This section collects elastic constant C44 and shear modulus for 21 crystals that contain phosphorus. All values are my own PET-OMAD-S results from UPET. I cannot tell from these calculations whether every crystal listed can be made, and some are known only on paper.

```
crystal             C44 (GPa)  shear modulus (GPa)
AlIn6As2P5 (I4mm)        18.1                28.14
Ca6SbPCl6 (P4/mmm)       18.3                25.19
LiPF6 (R-3)              18.8                16.93
In3AsPN (P3m1)           24.0                27.59
Ga5Sb4P (R3m)            24.3                27.54
Al5Sb4P (R3m)            25.3                28.38
GaIn3As2P2 (R3m)         25.3                28.81
BaCd2P2 (P-3m1)          30.9                32.12
Al4GaAs2P3 (R3m)         35.1                40.10
BaCaPd4P4 (I4/mmm)       36.2                45.18
Y3Sc2InP6 (P3m1)         41.3                44.20
Al5SbAs2P2 (I-4m2)       46.0                34.86
AlWPC (P3m1)             46.5                43.91
GaBSbP (P3m1)            46.9                56.84
Al4SbP2N (P-4m2)         49.3                35.77
ZnGeP2 (I-42d)           60.2                47.01
Al6PN5 (P3m1)            82.7                85.99
Nb6WP5C2 (P3m1)         152.6               120.74
NbP (WC type)           170.4               100.57
TaNbMoP3 (P-6)          179.8               110.40
Al3P3N8 (R-3m)          212.3               240.41
```

The elastic constant C44 ranges from 18.1 GPa for AlIn6As2P5 to 212.3 GPa for Al3P3N8. On the whole, the elastic constant C44 rises with the shear modulus, though not for every pair. The tendency does not hold for BaCaPd4P4 and Al4SbP2N. Although BaCaPd4P4 has the higher shear modulus, 45.18 GPa compared with 35.77 GPa, its elastic constant C44 of 36.2 GPa is lower than the 49.3 GPa of Al4SbP2N.